This table gives the mean nearest-neighbour distance and density of 9 crystals of two elements, as obtained from PET-OMAD-S calculations carried out in UPET. The mean atomic mass is given for reference. It depends only on the formula and was not computed.

| crystal | mean nearest-neighbour distance (Å) | mean atomic mass (u) | density (g/cm³) |
|---|---|---|---|
| Ga2O3 (Ia-3) | 1.95 | 37 | 6.21 |
| HfAu2 (I4/mmm) | 2.87 | 191 | 17.68 |
| SiC (WC type) | 2.08 | 20 | 3.74 |
| RuRe (P-6m2) | 2.66 | 144 | 17.12 |
| Ga4Br7 (R-3m) | 2.55 | 76 | 4.16 |
| Si5Ge (P2/m) | 2.36 | 36 | 2.89 |
| LiLa (CsCl type) | 3.31 | 73 | 4.35 |
| AlAg (CsCl type) | 2.76 | 67 | 6.95 |
| TlBi (R-3m) | 3.46 | 207 | 11.49 |

Looking down the table, one sees that the mean atomic mass mostly follows the mean nearest-neighbour distance: crystals with a larger mean nearest-neighbour distance usually have a higher mean atomic mass. The trend does not hold for LiLa and RuRe. Although LiLa has the larger mean nearest-neighbour distance of the two (3.31 Å against 2.66 Å), its mean atomic mass is lower than that of RuRe (73 u against 144 u).